# Crystals that contain sulfur: calculated band gaps

This table gathers calculated values of band gaps for 11 crystals that contain sulfur. The calculations used PBE+rVV10L and were run in VASP. We used structures previously relaxed at the r2SCAN+D3(BJ) level. The mean atomic mass is set by the formula, not by the calculations.

<table>
<tr><th>crystal</th><th>structure</th><th>mean atomic mass (u)</th><th>band gap (eV)</th></tr>
<tr><td>VWMo2S8</td><td>Imm2</td><td>56.93</td><td>0.00</td></tr>
<tr><td>NbMo2Se3S3</td><td>P3m1</td><td>68.66</td><td>0.00</td></tr>
<tr><td>ReW3Se4S4</td><td>P3m1</td><td>98.49</td><td>0.00</td></tr>
<tr><td>Ga2In2Se3S</td><td>Cm</td><td>79.76</td><td>0.61</td></tr>
<tr><td>Sn2Se3S</td><td>P3m1</td><td>84.40</td><td>0.61</td></tr>
<tr><td>HfSeS</td><td>P2_1/m</td><td>96.51</td><td>0.69</td></tr>
<tr><td>WMo3Se2S6</td><td>Pmm2</td><td>68.50</td><td>0.84</td></tr>
<tr><td>WMoSe2S2</td><td>Pm</td><td>83.64</td><td>0.90</td></tr>
<tr><td>HfS2</td><td>CdI2 type</td><td>80.87</td><td>1.02</td></tr>
<tr><td>WS2</td><td>R3m</td><td>82.65</td><td>1.03</td></tr>
<tr><td>Al4Se3S</td><td>P3m1</td><td>47.11</td><td>1.15</td></tr>
</table>

The mean atomic mass hardly separates NbMo2Se3S3 (68.66 u) from WMo3Se2S6 (68.50 u), whereas the band gap does (0.00 eV versus 0.84 eV). We find no clear connection between the mean atomic mass and the band gap in this set.